### Computed minimum direct gap, electron affinity and ionisation energy for films that contain lithium

PBEsol calculations performed in GPAW provide the minimum direct gap, electron affinity and ionisation energy of the 9 films that contain lithium collected here.

| crystal | crystal structure | film | minimum direct gap (eV) | electron affinity (eV) | ionisation energy (eV) |
|---|---|---|---|---|---|
| Li2CdSiO4(100) | C2/m | 9.6 Å | 2.41 | 0.65 | 2.869 |
| RbLiSe(100) | P4/nmm | 20.5 Å | 2.22 | 1.82 | 3.979 |
| NaLi2H3(10-10) | P-3m1 | 5.3 Å | 3.00 | 2.08 | 4.579 |
| LiTeH(110) | Pmc2_1 | 3.7 Å | 3.22 | 2.11 | 5.289 |
| NaLiGa2Te4(100) | I-4 | 13.5 Å | 1.51 | 3.83 | 5.343 |
| LiInAsCl(11-20) | R3m | 6.3 Å | 1.06 | 4.00 | 5.042 |
| LiZn2AgP2(110) | – | 8 Å, Ag at the surface | 0.39 | 4.07 | 4.453 |
| LiSbS2(001) | C2/c | 5.5 Å | 0.68 | 4.08 | 4.763 |
| LiCuS2(100) | Pnnm | 5.8 Å | 1.20 | 5.40 | 6.339 |

Minimum direct gap and electron affinity are negatively correlated in this set: crystals whose minimum direct gap is larger mostly have a smaller electron affinity. Compared with Li2CdSiO4(100), LiTeH(110) combines a larger minimum direct gap (3.22 eV versus 2.41 eV) with a larger electron affinity (2.11 eV versus 0.65 eV), contrary to the tendency stated above. The comparison of LiCuS2(100) with LiZn2AgP2(110) also departs from the trend. Although the minimum direct gap of LiCuS2(100) is larger (1.20 eV compared with 0.39 eV), its electron affinity of 5.40 eV is larger than the 4.07 eV found for LiZn2AgP2(110). LiTeH(110) and LiZn2AgP2(110) mark the two ends of the minimum direct gap range, at 3.22 eV and 0.39 eV respectively.